**Ionisation energy and band gap of films that contain antimony**

The table lists the ionisation energy and band gap of 10 films that contain antimony, calculated with LDA in SIESTA. We take the crystal structures from an earlier relaxation with r2SCAN.

```
crystal	crystal structure	film	ionisation energy (eV)	band gap (eV)
Ga3Sb2P(100)	Imm2	4.2 Å	5.1	1.273
GaSb(10-10)	wurtzite	3.7 Å	5.1	1.245
NaSbO3(100)	Pnma	11.0 Å	6.2	0.814
Ga2InSb3(100)	I-4m2	4.4 Å	4.8	0.790
CdSb(010)	Pbca	12.4 Å	4.6	0.466
AlGa2SbAs2(11-20)	P3m1	10.3 Å	5.0	0.671
AlGaSbAs(11-20)	P3m1	8.4 Å	5.1	1.095
Ga2InB2Sb5(11-20)	R3m	8.2 Å	4.7	0.334
Na3SbS4(001)	I-43m	10.7 Å	6.1	1.980
Al2Ga3Sb4As(100)	Imm2	4.3 Å	5.0	0.854
```

Ga2InB2Sb5(11-20) shows the smallest band gap, 0.334 eV, and Na3SbS4(001) the largest, 1.980 eV. A higher ionisation energy tends to go with a larger band gap. NaSbO3(100) breaks the pattern relative to Ga3Sb2P(100). Its ionisation energy is higher (6.2 eV against 5.1 eV), and still its band gap is smaller (0.814 eV against 1.273 eV).